Films that contain tin, calculated mean nearest-neighbour distance, electron affinity and ionisation energy

Each row gives mean nearest-neighbour distance, electron affinity and ionisation energy for one of 12 films that contain tin. The numbers were calculated with PBE, using VASP 6.6.1.

```
crystal           crystal structure                    film  mean nearest-neighbour distance (Å)  electron affinity (eV)  ionisation energy (eV)
GeSnO4(010)                  P2_1/c                   9.9 Å                               1.8961                    6.57                    7.56
SnO2(001)                    rutile                   4.9 Å                               1.9911                    5.81                    6.23
Hf2Sn3O10(110)                    –  7 Å, Hf at the surface                               1.9963                    4.39                    6.06
HfSn3O8(010)                   Cmmm                  10.3 Å                               2.0379                    6.00                    7.11
Ba2SnO4(001)                 I4/mmm                   6.7 Å                               2.3127                    1.42                    3.55
CdSnSbP(11-20)                  R3m                   4.4 Å                               2.5583                    4.16                    5.08
AgSnSe2(11-20)                 R-3m                   8.1 Å                               2.6330                    4.67                    5.05
Ge4SnTe4S(11-20)                R3m                   4.2 Å                               2.7133                    3.92                    4.71
SnSe(001)                 rock salt                  12.0 Å                               2.7674                    3.64                    4.15
Mg2Sn(111)             antifluorite                  11.8 Å                               2.8910                    3.28                    3.40
SnTe(110)                 rock salt                   9.0 Å                               2.9971                    3.95                    4.52
SrSnSe2(11-20)                 R-3m                   6.6 Å                               3.0063                    3.50                    3.58
```

The mean nearest-neighbour distance ranges from 1.8961 Å for GeSnO4(010) to 3.0063 Å for SrSnSe2(11-20). Crystals with a larger mean nearest-neighbour distance mostly have a lower ionisation energy. The tendency does not hold for Ge4SnTe4S(11-20) compared with Ba2SnO4(001). Ge4SnTe4S(11-20) has the larger mean nearest-neighbour distance, 2.7133 Å against 2.3127 Å. Its ionisation energy of 4.71 eV is still higher than the 3.55 eV of Ba2SnO4(001).